## Point defects in crystals that contain copper and their calculated defect formation energy and density of states near the Fermi level

The table below gives the defect formation energy and density of states near the Fermi level of 12 point defects in crystals that contain copper, as calculated with PBEsol in GPAW 26.7.0.

```
crystal,crystal structure,defect,defect formation energy (eV),DOS within 0.4 eV of the Fermi level (states/eV per atom)
Cu3Ag2Se4,P-43m,"Cu-on-Ag antisite (site 2 of 2), cell of 36 atoms",-0.640,0.635
NiCu7,Fm-3m,"Ni-on-Cu antisite (next to 12 Cu), cell of 32 atoms",0.077,0.401
Cu6PtRh,P-6m2,"Pt-on-Cu antisite (site 1 of 2), cell of 24 atoms",0.089,0.664
Al6Cu3Pt,P3m1,"Cu vacancy (site 2 of 3), cell of 29 atoms",0.516,0.254
CuSe2,Pa-3,"Cu vacancy, cell of 23 atoms",0.538,0.597
Al3Cu2,Immm,"Al vacancy (next to 7 Al and 5 Cu), cell of 34 atoms",0.554,0.354
Al2CoCu,P4/mmm,"Cu vacancy, cell of 31 atoms",0.580,0.426
NiCuSi,half-Heusler,"Cu-on-Ni antisite, cell of 24 atoms",0.668,0.440
Hf2Cu,I4/mmm,"Cu-on-Hf antisite, −1% biaxial strain in the (001) plane, cell of 27 atoms",1.091,0.701
CoCuAg2,Cm,"Cu vacancy (next to 5 Ag, 2 Co and 5 Cu), cell of 23 atoms",1.117,0.943
Ga2Cu,P4/mmm,"Ga vacancy, cell of 23 atoms",1.193,0.310
Cu2AgPd,P4/mmm,"Pd vacancy, cell of 31 atoms",1.728,0.313
```

The values of the defect formation energy and those of the density of states near the Fermi level vary independently of one another, as far as this table shows. The values of density of states near the Fermi level lie between 0.254 states/eV per atom, found for the Cu vacancy in Al6Cu3Pt, and 0.943 states/eV per atom, found for the Cu vacancy in CoCuAg2. Of the crystals listed, 3 contain aluminium. Their mean density of states near the Fermi level is 0.345 states/eV per atom, compared with 0.556 states/eV per atom for the others. All defects considered are neutral. Their energies are given for atoms exchanged with the pure elements.